Computed net spin moment per atom and band gap on the k-point mesh for crystals that contain oxygen

Using VASP 6.6.1 at the r2SCAN level, we calculated the net spin moment per atom and band gap on the k-point mesh of 11 crystals that contain oxygen. The table summarizes the results. All structures had been relaxed with PBE+U prior to these calculations. Gaps under 0.1 eV are given as zero. Unlike the other columns, the mean atomic mass comes directly from the formula, not from the calculations.

```
crystal	mean atomic mass (u)	net moment per atom (μB)	gap on the k-point mesh (eV)
CsNiBO3 (P2_12_12_1)	42	0.000	2.23
Li5Mn3Si2O10 (P1)	21	0.200	0.84
La3MnNiO8 (Cmcm)	51	0.000	0.75
Sr2V3O9 (Cc)	34	0.071	0.69
Sr2VWO6 (Fm-3m)	51	0.000	0.16
Li5Ni3As4O16 (Pm)	27	0.179	0.00
Cr7PtO12 (R-3)	38	1.000	0.00
CoCu2O2F (P-3m1)	40	0.665	0.00
CoNiCuO4 (Pnma)	35	0.284	0.00
MnPd3O4 (Pm-3n)	55	0.000	0.00
CrPb2O4 (I4_1/acd)	76	0.000	0.00
```

A larger net spin moment per atom mostly goes with a lower mean atomic mass. Cr7PtO12 departs from this trend: its net spin moment per atom of 1.000 μB exceeds the 0.200 μB of Li5Mn3Si2O10, yet its mean atomic mass of 38 u is higher than the 21 u of Li5Mn3Si2O10.